## Computed band gaps of selected crystals of space group Pmn2_1 that contain oxygen

The following entries cover 7 crystals of space group Pmn2_1 that contain oxygen. Their band gaps are calculated values, obtained with optB88-vdW in VASP. The geometries were taken from an earlier relaxation with PBE. The mean atomic mass requires no calculation beyond the formula itself.

```
crystal  band gap (eV)  mean atomic mass (u)
GeSnO4            0.81                  42.6
CdSiO3            1.74                  37.7
MgZnO2            1.88                  30.4
CuSiO3            0.00                  27.9
TiWO5             1.14                  44.5
ZnSiO3            2.62                  28.3
HfWO5             1.08                  63.2
```

Within this set, knowing the mean atomic mass of a crystal says little about its band gap. Close agreement in mean atomic mass between CuSiO3 and ZnSiO3 (27.9 u against 28.3 u) is not matched in band gap, where the values are 0.00 eV and 2.62 eV. The band gap is largest for ZnSiO3 and smallest for CuSiO3, the two values being 2.62 eV and 0.00 eV.